Table of maximum gap near the Fermi level and defect formation energy, point defects in crystals that contain zinc

This entry records calculated maximum gap near the Fermi level and defect formation energy for 10 point defects in crystals that contain zinc. All values were obtained with PBEsol as implemented in VASP.

```
crystal      crystal structure                                                                        defect  max. gap near the Fermi level (eV)  defect formation energy (eV)
MgZnSiO4                  Imma                                                  Si vacancy, cell of 27 atoms                                2.29                          13.9
Zn6SeS5                   P3m1                                     S vacancy (site 2 of 5), cell of 35 atoms                                1.53                           3.7
InGaZnO4                   R3m                                             Zn interstitial, cell of 29 atoms                                0.86                           3.6
Zn2Cd2TeSe3               P3m1                                   Cd vacancy (next to 4 Se), cell of 31 atoms                                0.80                           2.8
ZnSe               zinc blende                                              H interstitial, cell of 33 atoms                                1.09                           2.2
Zn4SiGeO8                  I-4                                           Ge-on-Zn antisite, cell of 28 atoms                                1.35                           1.9
Zn3HgTe2Se2               Pmm2                          Te vacancy (next to 2 Hg and 2 Zn), cell of 31 atoms                                0.96                           1.4
MgZn4CdO6                 P2/m                             Cd-on-Zn antisite (site 2 of 2), cell of 24 atoms                                0.45                           1.3
ZnCdSeS                   Pmm2  Se-on-S antisite, +0.75% biaxial strain in the (100) plane, cell of 32 atoms                                0.82                           0.2
ZnCd5Te6                  P31m                             Zn-on-Cd antisite (site 2 of 2), cell of 36 atoms                                0.74                           0.0
```

On the whole, the defect formation energy is higher where the maximum gap near the Fermi level is larger, though the tendency is not strict. Comparing the Ge-on-Zn antisite in Zn4SiGeO8 with the Zn interstitial in InGaZnO4 gives a counterexample. The maximum gap near the Fermi level is larger for the Ge-on-Zn antisite in Zn4SiGeO8 (1.35 eV against 0.86 eV), while the defect formation energy is lower (1.9 eV against 3.6 eV). The maximum gap near the Fermi level ranges from 0.45 eV for the Cd-on-Zn antisite in MgZn4CdO6 to 2.29 eV for the Si vacancy in MgZnSiO4. The 4 crystals that contain cadmium have a mean maximum gap near the Fermi level of 0.70 eV, the remaining ones a mean of 1.35 eV.